**Notes on crystals that contain molybdenum: basal-plane product of resistivity and mean free path, basal-plane Drude plasma energy and mean nearest-neighbour distance**

The table lists 8 crystals that contain molybdenum with their basal-plane product of resistivity and mean free path, basal-plane Drude plasma energy and mean nearest-neighbour distance. All values were calculated with PBEsol in VASP 6.6.1.

| crystal | basal-plane product of resistivity and mean free path (×10⁻¹⁶ Ω m²) | basal-plane Drude plasma energy (eV) | mean nearest-neighbour distance (Å) |
|---|---|---|---|
| TaNbMo2 (P4/mmm) | 6.59 | 8.12 | 2.766 |
| MoB2 (P6/mmm) | 5.55 | 7.97 | 1.961 |
| W3Mo (R-3m) | 7.80 | 7.73 | 2.728 |
| WMoC (P3m1) | 8.80 | 6.20 | 2.106 |
| Co2RhMo (P3m1) | 5.44 | 6.04 | 2.501 |
| WMoSi (R3m) | 5.90 | 5.98 | 2.658 |
| TaWMoC3 (R3) | 10.61 | 4.73 | 2.197 |
| HfMoN (P3m1) | 14.13 | 4.49 | 2.143 |

Of all entries, TaNbMo2 has the largest mean nearest-neighbour distance (2.766 Å). At the other end stands MoB2, with 1.961 Å. In this table, the basal-plane Drude plasma energy and the mean nearest-neighbour distance show no clear relation.